## Calculated band gap and mean nearest-neighbour distance for crystals of space group Pmm2 that contain phosphorus

Below are 16 crystals of space group Pmm2 that contain phosphorus with their band gap and mean nearest-neighbour distance. All values were calculated in the unnamed plane-wave code at the r2SCAN level.

| crystal | band gap (eV) | mean nearest-neighbour distance (Å) |
|---|---|---|
| AlGaAsP | 1.80 | 2.4026 |
| Al2Ga4AsP5 | 1.76 | 2.3745 |
| AlGa3As3P | 1.47 | 2.4251 |
| Al3BAsP3 | 1.09 | 2.2725 |
| AlGa3SbP3 | 1.04 | 2.4136 |
| Al2In2P3N | 0.49 | 2.2106 |
| Ga3InSbP3 | 0.46 | 2.4414 |
| AlGa3Sb3P | 0.44 | 2.5629 |
| Al2B4AsP5 | 0.28 | 2.0761 |
| Ta2WMoP4 | 0.00 | 2.4846 |
| TaWMo2P4 | 0.00 | 2.4642 |
| AlAsPN | 0.00 | 2.0831 |
| Ga3BSbP3 | 0.00 | 2.2931 |
| InBAsP | 0.00 | 2.2146 |
| AlGaPN | 0.00 | 2.0662 |
| AlGa3Bi3P | 0.00 | 2.6243 |

Moving one element down its group gives AlGa3As3P 1.47 eV, AlGa3Sb3P 0.44 eV, AlGa3Bi3P 0.00 eV, a drop in the band gap at every step. The mean nearest-neighbour distance does not follow the band gap in any obvious way across these crystals. Taking only the 11 crystals that contain aluminium gives a mean band gap of 0.76 eV. All other entries give 0.09 eV. Bear in mind that some of these crystals exist only on paper. Calculations like these do not show whether they can be made.